Listed here are the volume per atom and formation energy of 13 crystals of space group C2/m. All values were obtained from MACE-MPA-0 calculations run in MACE.

| crystal | volume per atom (Å³) | formation energy (eV/atom) |
|---|---|---|
| CoRu3 | 13.1 | 0.096 |
| Mn2Fe3 | 11.0 | 0.060 |
| RhRu | 14.1 | 0.052 |
| NbW4Mo | 16.3 | -0.052 |
| WAs2 | 17.4 | -0.075 |
| NbW3Si8 | 13.7 | -0.393 |
| Zn6Se5S | 18.8 | -0.440 |
| FeNiW4B4 | 10.4 | -0.440 |
| Y2C3N6 | 13.0 | -0.882 |
| Zn6HgO7 | 11.3 | -1.226 |
| Lu3InN4 | 13.0 | -1.412 |
| ZrHfTiN3 | 11.2 | -1.748 |
| Sr2ZrHfS4O2 | 20.3 | -2.290 |

No consistent tendency linking formation energy to volume per atom can be made out from these data.